The table below lists 17 crystals of space group P-4m2 that contain phosphorus with their lattice parameter a and minimum optical phonon frequency. All values were calculated with PET-OMat-S in UPET.

| crystal | a (Å) | min. optical phonon at Γ (cm⁻¹) |
|---|---|---|
| In2AsP | 4.29 | 59.58 |
| Li2CrCoP2 | 3.71 | 192.36 |
| BSbP2 | 3.16 | 26.75 |
| GaBP2 | 3.51 | 171.45 |
| Al3AsP2 | 3.95 | 71.45 |
| Ga2AsP | 3.98 | 83.63 |
| Al2AsP | 3.97 | 117.35 |
| InAuP2 | 4.43 | 69.55 |
| GaSbP2 | 3.95 | 59.28 |
| GaInAsP | 4.13 | 54.60 |
| Nb4Ir3P8 | 3.68 | -127.66 |
| B2PN | 2.92 | 399.25 |
| AlPN2 | 3.35 | -77.95 |
| Al2GaInP4 | 3.97 | 69.92 |
| Li2HfCoP2 | 3.85 | 123.08 |
| Ti4Ni3P8 | 3.47 | 71.34 |
| AlGa7P8 | 3.89 | 54.16 |

The highest minimum optical phonon frequency in the table belongs to B2PN, with 399.25 cm⁻¹, and the lowest to Nb4Ir3P8, with -127.66 cm⁻¹. For these crystals, the minimum optical phonon frequency and the lattice parameter a appear to be unrelated. The table follows the usual convention of printing imaginary phonon frequencies as negative numbers. Any such value means that this form of the structure is not stable.